## Calculated mean nearest-neighbour distance and surface energy of films with (100) faces that contain carbon

This table gives calculated mean nearest-neighbour distance and surface energy for 11 films with (100) faces that contain carbon. The method is PET-MAD-S 1.6, and the calculations were done in UPET.

| crystal | crystal structure | film | mean nearest-neighbour distance (Å) | surface energy (J/m²) |
|---|---|---|---|---|
| Zr5C2N3(100) | C2/m | 14.6 Å | 2.228 | 2.0 |
| Hf2SiC(100) | Pmn2_1 | 6.4 Å | 2.227 | 2.5 |
| ZrTa4C5(100) | C2/m | 4.6 Å | 2.052 | 3.9 |
| Ti4CN(100) | I-4m2 | 8.3 Å | 2.043 | 2.2 |
| Ti3CN2(100) | C2/m | 9.0 Å | 2.037 | 3.6 |
| Ti5C2N3(100) | C2/m | 10.1 Å | 2.031 | 2.1 |
| Si3Ge2C(100) | Imm2 | 7.3 Å | 2.025 | 1.2 |
| Si2GeC(100) | Pmn2_1 | 9.9 Å | 1.995 | 0.6 |
| Ti3MoSi2C6(100) | C2 | 14.5 Å | 1.915 | 1.8 |
| ThPt2B2C(100) | I4/mmm | 7.6 Å | 1.898 | 2.0 |
| RbC2N3(100) | Pbcm | 8.6 Å | 1.485 | 0.2 |

Where the surface energy is higher, the mean nearest-neighbour distance is mostly larger too. Compare Ti3CN2(100) with Zr5C2N3(100). With 3.6 J/m² against 2.0 J/m², Ti3CN2(100) has the higher surface energy. Its mean nearest-neighbour distance, however, is smaller, at 2.037 Å against 2.228 Å. At one end of the surface energy column stands ZrTa4C5(100) with 3.9 J/m². At the other end stands RbC2N3(100) with 0.2 J/m².